Density, formation energy and mean nearest-neighbour distance across crystals that contain nickel

The table lists the density, formation energy and mean nearest-neighbour distance of 8 crystals that contain nickel, calculated with PBEsol in the unnamed code.

<table>
<tr><th>crystal</th><th>density (g/cm³)</th><th>formation energy (eV/atom)</th><th>mean nearest-neighbour distance (Å)</th></tr>
<tr><td>Mg4CoNi (C222)</td><td>3.581</td><td>-0.013</td><td>2.6142</td></tr>
<tr><td>FeNi4Pt3 (I4/mmm)</td><td>14.599</td><td>-0.107</td><td>2.5840</td></tr>
<tr><td>Al3Ni4Ge (Im-3m)</td><td>6.845</td><td>-0.556</td><td>2.4825</td></tr>
<tr><td>CoNiRuGe6 (C2/m)</td><td>7.830</td><td>-0.184</td><td>2.4415</td></tr>
<tr><td>NiRu3SiGe (Pmn2_1)</td><td>10.067</td><td>-0.282</td><td>2.4111</td></tr>
<tr><td>CoNiB2 (Pmn2_1)</td><td>7.508</td><td>-0.391</td><td>1.9423</td></tr>
<tr><td>Al2NiB6 (R-3m)</td><td>3.995</td><td>-0.030</td><td>1.9129</td></tr>
<tr><td>NiH (rock salt)</td><td>8.020</td><td>-0.135</td><td>1.8352</td></tr>
</table>

The table shows no clear relation between the formation energy and the density. FeNi4Pt3 tops the table in density with 14.599 g/cm³. Mg4CoNi sits at the bottom with 3.581 g/cm³.